The table lists 12 point defects in crystals that contain oxygen together with their maximum shift of a host atom and maximum gap near the Fermi level. All values were calculated with PBEsol in VASP.

```
crystal     crystal structure                                                    defect  max. shift of a host atom (Å)  max. gap near the Fermi level (eV)
Mg3ZnO4                  R-3m                       Mg-on-Zn antisite, cell of 32 atoms                            0.0                               3.476
BaSr2Ti3O9             P4/mmm                       Ba-on-Sr antisite, cell of 30 atoms                            0.0                               1.807
MnRh2O4                spinel                       Rh-on-Mn antisite, cell of 28 atoms                            0.1                               0.238
ZnCdSnO4                 Imma                              Zn vacancy, cell of 27 atoms                            0.2                               0.699
Ga2O3                    Ia-3                Ga vacancy (site 1 of 2), cell of 39 atoms                            0.2                               2.172
NiCO3                    R-3c                              Ni vacancy, cell of 39 atoms                            0.2                               0.811
MgZn3O4                  P3m1                         Mg interstitial, cell of 33 atoms                            0.5                               0.803
SiO2                     C2/c                 O vacancy (site 2 of 3), cell of 35 atoms                            0.6                               5.434
SiGeSn2O8                  C2                         Sn interstitial, cell of 25 atoms                            0.7                               1.167
Mg2Zn3O5                 Imm2                          O interstitial, cell of 31 atoms                            0.7                               1.529
Si3SnO8                  Cmmm  O vacancy (next to 1 O, 2 Si and 1 Sn), cell of 23 atoms                            0.8                               2.893
MgGeO3                   C2/m       O vacancy (next to 3 Ge and 1 Mg), cell of 29 atoms                            1.1                               2.632
```

The O vacancy in SiO2 has the largest maximum gap near the Fermi level in the table, 5.434 eV. At the other end, the Rh-on-Mn antisite in MnRh2O4 has the smallest maximum gap near the Fermi level, 0.238 eV. Knowing the maximum gap near the Fermi level of a crystal here tells us little about its maximum shift of a host atom. The two are not clearly related. Of the crystals in the table, 3 contain silicon. These have a mean maximum gap near the Fermi level of 3.165 eV. The other crystals have a mean of 1.574 eV.